Using LAMMPS at the rigid-ion Morse level, we computed the mean nearest-neighbour distance and surface energy of 16 films with (010) faces. The table collects these results.

```
crystal         crystal structure    film  mean nearest-neighbour distance (Å)  surface energy (J/m²)
Sr3Ca2O5(010)                C2/m   7.0 Å                                 2.41                    1.2
SrCa4O5(010)                 C2/m   3.4 Å                                 2.30                    1.3
Ca3MnO4(010)                 C2/m   6.6 Å                                 2.24                    1.5
Ca2SnO4(010)                 Pbam   9.7 Å                                 2.11                    1.5
CaSc2ZrO6(010)             P2_1/c   7.7 Å                                 2.06                    1.3
ZrO2(010)                  P2_1/c   7.8 Å                                 2.05                    3.8
Li2ZrO3(010)                 C2/c   4.5 Å                                 2.05                    3.1
TiSnO4(010)                  Cmmm  10.1 Å                                 1.95                    1.9
MgZn2O3(010)                 Imm2  14.5 Å                                 1.94                    1.3
Li2O(010)                    Pnma   7.7 Å                                 1.94                    1.0
MgZnO2(010)                  Cmmm   7.7 Å                                 1.90                    2.9
TiO2(010)                    Pbca  13.9 Å                                 1.87                    2.0
Li5AlO4(010)                 Pmmn   9.6 Å                                 1.83                    1.0
SnSiO4(010)                  Cmmm  13.0 Å                                 1.82                    1.9
TiSiO4(010)                  Cmmm  12.6 Å                                 1.80                    1.7
GeO2(010)                    Pbcn   5.4 Å                                 1.76                    1.3
```

The surface energy does not follow the mean nearest-neighbour distance in any recognisable way in this set. If we take only the 3 crystals that contain zirconium, we find a mean surface energy of 2.7 J/m², compared with 1.6 J/m² for all others.